Copper-doped crystals: calculated gap between filled and empty levels and maximum atomic spin moment

This memo covers 6 copper-doped crystals. For each one the table gives the gap between filled and empty levels and maximum atomic spin moment, calculated with r2SCAN+D3(BJ) in VASP 6.6.1.

\begin{tabular}{lrrrr}
\hline
crystal & crystal structure & defect & gap between filled and empty levels (eV) & max. spin moment of an atom (μB) \\
\hline
SiSe2 & Ibam & Cu-doped, cell of 36 atoms & 0.16 & 0.18 \\
SnS2 & P6\_3mc & Cu-doped, cell of 24 atoms & 0.00 & 0.25 \\
NiO2 & CdI2 type & Cu-doped, cell of 27 atoms & 0.00 & 0.50 \\
CdCl2 & P-4m2 & Cu-doped, cell of 24 atoms & 0.78 & 0.58 \\
HgO & Pnma & Cu-doped, cell of 32 atoms & 0.99 & 0.61 \\
ZnCdH4O4 & P2/m & Cu-doped, cell of 40 atoms & 1.84 & 0.68 \\
\hline
\end{tabular}

Cu-doped ZnCdH4O4 has the largest maximum atomic spin moment in the table, at 0.68 μB, and Cu-doped SiSe2 the smallest maximum atomic spin moment, at 0.18 μB. In general, a larger maximum atomic spin moment goes with a larger gap between filled and empty levels in this set, with some exceptions. Not every crystal fits. Compared with Cu-doped SiSe2, Cu-doped NiO2 has a larger maximum atomic spin moment (0.50 μB versus 0.18 μB) but a smaller gap between filled and empty levels (0.00 eV versus 0.16 eV). Crystals that contain oxygen (3 of them) average 0.60 μB in maximum atomic spin moment, while the remaining ones average 0.34 μB.